# Crystals that contain molybdenum, densities of states near the Fermi level

For 8 crystals that contain molybdenum I calculated the densities of states near the Fermi level with PBE, running the calculations in CP2K 2026.2. The table lists the results. Unlike the other columns, the mean atomic mass needs no calculation beyond the formula.

```
crystal     structure  mean atomic mass (u)  DOS within 0.2 eV of the Fermi level (states/eV per atom)
ZrTi2Mo2N5       C2/m                    45                                                      0.464
WMoN             Imma                    98                                                      0.507
AlCoMo           P31m                    61                                                      0.853
TaW3Mo3            Cm                   146                                                      0.453
MoSi            P2_13                    62                                                      0.666
CoMoSi4        P4/mmm                    45                                                      0.355
Nb2WMo           Cmm2                   116                                                      0.653
CsGaMo2O6      P4/mmm                    49                                                      0.727
```

The mean atomic mass and the density of states near the Fermi level do not follow each other in any clear way here. Of all the crystals here, AlCoMo has the highest density of states near the Fermi level (0.853 states/eV per atom) and CoMoSi4 the lowest density of states near the Fermi level (0.355 states/eV per atom).